Crystals of three elements: computed density, formation energy and volume per atom

The table lists 15 crystals of three elements. For each, it gives the density, formation energy and volume per atom. The values were calculated with PBEsol in GPAW 26.7.0.

```
crystal   structure  density (g/cm³)  formation energy (eV/atom)  volume per atom (Å³)
Ge7SnC4        P3m1            5.872                        0.61                 15.91
NaMgGa8        C2/m            5.112                       -0.09                 19.66
TaNbAs2        R-3m            9.934                       -0.16                 17.71
Cu3PS3          R3c            4.503                       -0.17                 16.74
WSiGe          Cmcm           11.116                       -0.22                 14.17
LiAsSe2      P4/mmm            5.185                       -0.49                 19.20
NbWSi4       P4/mmm            7.741                       -0.51                 13.91
Li3InSe2       Cmme            2.763                       -0.62                 29.41
Ti2MnIr      P4/mmm           10.480                       -0.69                 13.58
Mg3ZnTe4      P-43m            4.222                       -0.70                 31.89
Li3LaBi2      P-3m1            6.718                       -0.77                 23.80
Zn5CdO6          R3            5.967                       -1.38                 12.41
K3Br2Cl       P-6m2            2.586                       -1.88                 33.45
Zr2N2O       I4/mmm            4.322                       -2.22                 17.40
CsSrCl3          Cm            3.067                       -2.35                 35.40
```

The largest volume per atom belonged to CsSrCl3. It came to 35.40 Å³. The smallest belonged to Zn5CdO6, at 12.41 Å³. Volume per atom and density tended to move in opposite directions. A larger volume per atom usually came with a lower density.

The tendency failed for Li3LaBi2 and Cu3PS3. Li3LaBi2 had a larger volume per atom (23.80 Å³ against 16.74 Å³). But its density of 6.718 g/cm³ was higher than the 4.503 g/cm³ of Cu3PS3. Why was Li3LaBi2 denser than Cu3PS3 despite its larger volume per atom? Its atoms were heavier on average, 96 u against 45 u. Density is mean atomic mass divided by volume per atom, so the mass settled it. By volume per atom, TaNbAs2 and Zr2N2O were almost twins, with 17.71 Å³ and 17.40 Å³. By density they were not, with 9.934 g/cm³ and 4.322 g/cm³.